### Crystals of three elements with their computed mean nearest-neighbour distance, bulk modulus and elastic constant C13

For 8 crystals of three elements, the table gives the mean nearest-neighbour distance, bulk modulus and elastic constant C13. These are calculated values, obtained with PET-OMat-S in UPET.

```
crystal	structure	mean nearest-neighbour distance (Å)	bulk modulus (GPa)	C13 (GPa)
LaTlSe2	R-3m	3.121	34.08	23.7
Ga2InP3	P6_3mc	2.416	67.19	31.7
Al3P2N	P3m1	2.144	95.15	59.6
ThCoSn	P-62m	2.849	108.27	84.3
Ni7IrSi4	P-3m1	2.344	216.42	131.0
Ni3AgN	Pm-3m	2.068	186.18	134.3
CoNiRu	I4mm	2.510	187.42	144.8
Ga2Ni6P	P-62m	2.307	167.25	151.1
```

Of all entries, Ni7IrSi4 has the highest bulk modulus (216.42 GPa) and LaTlSe2 has the lowest bulk modulus (34.08 GPa). There is a general tendency for a higher elastic constant C13 to go with a higher bulk modulus. Do not expect it to hold for every pair. The trend does not hold for Ga2Ni6P compared with Ni7IrSi4. Although Ga2Ni6P has the higher elastic constant C13, 151.1 GPa against 131.0 GPa, its bulk modulus of 167.25 GPa is lower than the 216.42 GPa of Ni7IrSi4. The 4 crystals that contain nickel have a mean bulk modulus of 189.32 GPa. The others average 76.17 GPa.